The table lists 14 crystals that contain antimony with their bulk modulus, minimum direct gap and Poisson's ratio, all calculated with r2SCAN in the unnamed code.

```json
[
  {"crystal": "BaCd2Sb2", "structure": "P-3m1", "bulk modulus (GPa)": 40.6, "minimum direct gap (eV)": 0.25, "Poisson's ratio": 0.292},
  {"crystal": "In5Sb2P3", "structure": "I-4m2", "bulk modulus (GPa)": 56.1, "minimum direct gap (eV)": 0.19, "Poisson's ratio": 0.286},
  {"crystal": "Na2SrCdSb2", "structure": "Pmc2_1", "bulk modulus (GPa)": 31.6, "minimum direct gap (eV)": 0.64, "Poisson's ratio": 0.282},
  {"crystal": "Al4SbAsP2", "structure": "Pm", "bulk modulus (GPa)": 75.0, "minimum direct gap (eV)": 0.96, "Poisson's ratio": 0.256},
  {"crystal": "NaMgSb", "structure": "P4/nmm", "bulk modulus (GPa)": 29.5, "minimum direct gap (eV)": 1.64, "Poisson's ratio": 0.248},
  {"crystal": "Al3Ga3SbAs5", "structure": "P3m1", "bulk modulus (GPa)": 70.2, "minimum direct gap (eV)": 0.31, "Poisson's ratio": 0.242},
  {"crystal": "AlGa3Sb4", "structure": "P-4m2", "bulk modulus (GPa)": 54.2, "minimum direct gap (eV)": 0.69, "Poisson's ratio": 0.239},
  {"crystal": "IrSb3", "structure": "Im-3", "bulk modulus (GPa)": 108.3, "minimum direct gap (eV)": 0.36, "Poisson's ratio": 0.237},
  {"crystal": "Ga6Sb3AsP2", "structure": "Pmm2", "bulk modulus (GPa)": 65.4, "minimum direct gap (eV)": 0.49, "Poisson's ratio": 0.236},
  {"crystal": "Sr2GaSbO6", "structure": "P4/mmm", "bulk modulus (GPa)": 163.1, "minimum direct gap (eV)": 2.03, "Poisson's ratio": 0.234},
  {"crystal": "Ga4SbAsP2", "structure": "Pm", "bulk modulus (GPa)": 72.2, "minimum direct gap (eV)": 0.33, "Poisson's ratio": 0.233},
  {"crystal": "Ga4SbAsP2", "structure": "Amm2", "bulk modulus (GPa)": 72.5, "minimum direct gap (eV)": 0.45, "Poisson's ratio": 0.232},
  {"crystal": "AlB2Sb3", "structure": "C222_1", "bulk modulus (GPa)": 80.8, "minimum direct gap (eV)": 0.52, "Poisson's ratio": 0.208},
  {"crystal": "AlB2SbP2", "structure": "P3m1", "bulk modulus (GPa)": 108.0, "minimum direct gap (eV)": 0.79, "Poisson's ratio": 0.202}
]
```

The Poisson's ratio ranges from 0.202 for AlB2SbP2 up to 0.292 for BaCd2Sb2. Crystals with a higher Poisson's ratio mostly have a lower bulk modulus, though not in every case. Al4SbAsP2 and Ga6Sb3AsP2 go the other way. Although the Poisson's ratio of Al4SbAsP2 is higher (0.256 versus 0.236), its bulk modulus of 75.0 GPa is higher than the 65.4 GPa found for Ga6Sb3AsP2. A similar Poisson's ratio does not mean a similar bulk modulus: Sr2GaSbO6 and Ga4SbAsP2 (Pm) have Poisson's ratios of 0.234 and 0.233 but bulk moduli of 163.1 GPa and 72.2 GPa. Split by whether they contain aluminium, the crystals give mean Poisson's ratios of 0.229 (the 5 that do) and 0.253 (the rest).